**Point defects in crystals that contain zirconium, with calculated substitution energy and distance to the site's neighbours**

Below are 16 point defects in crystals that contain zirconium. For each, the table gives substitution energy and distance to the site's neighbours as calculated with PET-OMat-S+D3(BJ) in UPET 0.3.1.

```
crystal      crystal structure                             defect  substitution energy (eV)  mean distance to neighbours (Å)
ZrSn2S6                      –  Sb-doped, sheet, cell of 27 atoms                     0.848                           2.5967
Zr2SiGeO8                  I-4         Hf-doped, cell of 48 atoms                    −0.319                           2.2005
ZrHfO4                  Pmn2_1         Sc-doped, cell of 24 atoms                     2.320                           2.1193
SrZrO3                    Imma         Hf-doped, cell of 30 atoms                    −0.470                           2.0825
Zr2Hf3Se10               P-3m1          P-doped, cell of 45 atoms                     1.885                           2.5444
ZrSnSeS3                  P3m1         Sb-doped, cell of 24 atoms                     1.016                           2.6444
Sr2ZrSnO6                 I4/m         Ba-doped, cell of 30 atoms                     0.253                           2.8127
Sr2ZrHfO6                 I4/m         Ca-doped, cell of 30 atoms                     0.297                           2.6823
ZrHfSnSe6                 P3m1         Te-doped, cell of 36 atoms                     0.787                           2.8703
Ba2Zr6BCl17               I4/m         Se-doped, cell of 26 atoms                     2.223                           2.5902
ZrSn2Se5S                 P3m1         Al-doped, cell of 36 atoms                    −0.442                           2.5941
ZrTiSn2O6                  R3m         Hf-doped, cell of 40 atoms                    −0.381                           1.9971
ZrSe2                CdI2 type          V-doped, cell of 27 atoms                     2.575                           2.5599
Zr4Ru2N                  Fd-3m          W-doped, cell of 28 atoms                     0.640                           2.5925
ZrHf3O8                   Pmm2         Sc-doped, cell of 24 atoms                     2.777                           2.0957
ZrHfSe2S2                P-3m1         Cl-doped, cell of 24 atoms                    −0.491                           2.6856
```

The distance to the site's neighbours of Te-doped ZrHfSnSe6 is 2.8703 Å, the largest here. The distance to the site's neighbours of Hf-doped ZrTiSn2O6 is 1.9971 Å, the smallest here. Distance to the site's neighbours says little about substitution energy in this set. No clear pattern shows. Defects: neutral. Reference for exchanged atoms: the pure elements.